### Computed density of states near the Fermi level and mean nearest-neighbour distance across crystals that contain zirconium

In this experiment the density of states near the Fermi level and mean nearest-neighbour distance of 10 crystals that contain zirconium were computed with PBEsol, and the unnamed code was used for all runs. The table collects the results.

```
crystal,structure,DOS within 0.2 eV of the Fermi level (states/eV per atom),mean nearest-neighbour distance (Å)
ZrPt8,I4/mmm,0.909,2.779
ZrRh3,Cu3Au type,0.865,2.761
ZrAlNi2,Heusler,0.800,2.622
Zr3TaC4,Pm-3m,0.214,2.302
ZrNbC2,P-3m1,0.355,2.299
Zr5C2N3,R-3m,0.250,2.290
Zr2TiC3,P-3m1,0.153,2.262
ZrNb3N4,I4/mmm,0.454,2.202
ZrTi2C3,I4/mmm,0.142,2.136
ZrSiGe2N4,I-4,0.244,1.937
```

In most pairs of crystals, the one with the larger mean nearest-neighbour distance also has the higher density of states near the Fermi level. The mean nearest-neighbour distance of Zr3TaC4 is larger than that of ZrNb3N4, 2.302 Å compared with 2.202 Å, and still its density of states near the Fermi level is lower: 0.214 states/eV per atom for Zr3TaC4, 0.454 states/eV per atom for ZrNb3N4. The largest mean nearest-neighbour distance in this set belongs to ZrPt8 (2.779 Å) and the smallest to ZrSiGe2N4 (1.937 Å).